## Crystals that contain oxygen and their minimum direct gaps

In this section I turn to 11 crystals that contain oxygen. Their minimum direct gaps, as listed below, come from calculations with RPBE that I carried out in GPAW. The crystal structures used here had previously been relaxed with PBEsol. The mean atomic mass in the table is not a result of the calculations. It follows directly from the chemical formula.

| crystal | structure | mean atomic mass (u) | minimum direct gap (eV) |
|---|---|---|---|
| CsLaSn2O6 | I-42m | 60.52 | 1.21 |
| TiSi3O8 | P2/m | 21.68 | 1.30 |
| Nb2SnO6 | R3 | 44.50 | 2.23 |
| NaLiTa2O6 | P4/mmm | 48.78 | 2.42 |
| LuGa3O6 | Cm | 48.01 | 2.44 |
| Sr2ZrTiO6 | Fm-3m | 41.03 | 2.56 |
| ZrTiO4 | P2_1/m | 33.85 | 2.96 |
| CaAgPO4 | Cmcm | 34.70 | 3.11 |
| BaZr2SnO6 | P4/mmm | 53.45 | 3.19 |
| LiTaO3 | R3c | 47.18 | 3.62 |
| WGePbO6 | P2 | 62.18 | 3.70 |

Between mean atomic mass and minimum direct gap the table shows no evident connection. No crystal in the table exceeds WGePbO6 in minimum direct gap (3.70 eV), and none falls below CsLaSn2O6 (1.21 eV).